For 6 crystals of space group P-6m2, mean nearest-neighbour distance, maximum atomic spin moment and formation energy were calculated with r2SCAN using the unnamed plane-wave code. The results are given below. Mean atomic mass is listed for reference. It is determined by the formula and not by the calculations.

| crystal | mean nearest-neighbour distance (Å) | max. spin moment of an atom (μB) | formation energy (eV/atom) | mean atomic mass (u) |
|---|---|---|---|---|
| TiTaCN | 2.20 | 0.563 | −0.89 | 63.7 |
| VTl2CS | 2.49 | 1.130 | 0.13 | 100.8 |
| CsRbNi2Cl6 | 2.64 | 1.599 | −1.60 | 54.8 |
| Mg4ZnNi3O8 | 2.00 | 1.662 | −2.00 | 29.2 |
| Cs2V2I3Br3 | 2.99 | 2.580 | −1.56 | 98.8 |
| Cr3Fe3Sn2 | 2.46 | 2.687 | 0.32 | 70.1 |

No clear relation between mean nearest-neighbour distance and maximum atomic spin moment is seen in this table. A close match in mean nearest-neighbour distance between VTl2CS and Cr3Fe3Sn2 (2.49 Å, 2.46 Å) is accompanied by a clear difference in maximum atomic spin moment (1.130 μB, 2.687 μB). Of all entries, Cr3Fe3Sn2 has the largest maximum atomic spin moment, 2.687 μB, and TiTaCN the smallest, 0.563 μB.